All values in the following table come from PBE+D2 calculations in VASP and give the volume per atom and density of 6 elemental crystals.

\begin{tabular}{lrr}
\hline
crystal & volume per atom (Å³) & density (g/cm³) \\
\hline
B (Pm-3m) & 6.5 & 2.7 \\
Sr (I4\_1/amd) & 46.1 & 3.2 \\
Te (P4/nmm) & 34.4 & 6.2 \\
Te (R-3m) & 31.1 & 6.8 \\
Tm (bcc) & 31.7 & 8.8 \\
Lu (bcc) & 29.2 & 9.9 \\
\hline
\end{tabular}

The volume per atom ranges from 6.5 Å³ for B up to 46.1 Å³ for Sr. No clear trend links the density to the volume per atom in the data shown here. In g/cm³, the density equals 1.6605 times the mean atomic mass in u divided by the volume per atom in Å³.